In this experiment 6 films that contain oxygen were calculated with revPBE+D3(BJ) in GPAW 26.7.0, and their electron affinity, ionisation energy and band gap are set out below. Geometries were taken from a prior relaxation with PBEsol.

| crystal | crystal structure | film | electron affinity (eV) | ionisation energy (eV) | band gap (eV) |
|---|---|---|---|---|---|
| SiGeO4(100) | P-42_1m | 6.5 Å | 5.201 | 8.36 | 3.2 |
| GaInCu2O4(10-10) | P-3m1 | 13.6 Å | 4.412 | 4.78 | 0.4 |
| AlGaO3(10-11) | R-3 | 16.1 Å | 4.026 | 6.87 | 2.8 |
| Mg5Zn5Se6O4(11-20) | – | 10 Å, O at the surface | 3.354 | 5.23 | 1.9 |
| MgZnO2(010) | Pmmn | 4.2 Å | 2.877 | 5.12 | 2.2 |
| Bi2SeO2(101) | I4/mmm | 11.1 Å | 2.851 | 4.24 | 1.4 |

The band gap and the ionisation energy broadly go together: crystals whose band gap is larger mostly have a higher ionisation energy. An exception is MgZnO2(010): its band gap is larger than that of Mg5Zn5Se6O4(11-20) (2.2 eV against 1.9 eV), yet its ionisation energy is lower (5.12 eV against 5.23 eV). Of the crystals in the table, SiGeO4(100) has the largest band gap, at 3.2 eV, and GaInCu2O4(10-10) the smallest, at 0.4 eV.